This page collects 6 phosphorus-doped crystals that contain oxygen together with their maximum gap near the Fermi level and maximum atomic spin moment, which we calculated with HSE06@PBE using GPAW 26.7.0. The geometries were taken from an earlier relaxation with r2SCAN.

```
crystal   crystal structure                     defect  max. gap near the Fermi level (eV)  max. spin moment of an atom (μB)
ZnSiO3                 Imm2  P-doped, cell of 50 atoms                               1.636                              0.25
Y2TaNbO8                 C2  P-doped, cell of 24 atoms                               1.766                              0.27
Ga3InO6                  Cm  P-doped, cell of 30 atoms                               1.849                              0.29
HfGeO4               I4_1/a  P-doped, cell of 24 atoms                               1.969                              0.24
SiO2               P4_2/mnm  P-doped, cell of 24 atoms                               2.238                              0.35
Rb3NbO8               I-42m  P-doped, cell of 24 atoms                               2.269                              0.26
```

In this table the maximum gap near the Fermi level and the maximum atomic spin moment show no clear relation to each other. Looking at the maximum atomic spin moment, the values span from 0.24 μB for P-doped HfGeO4 to 0.35 μB for P-doped SiO2.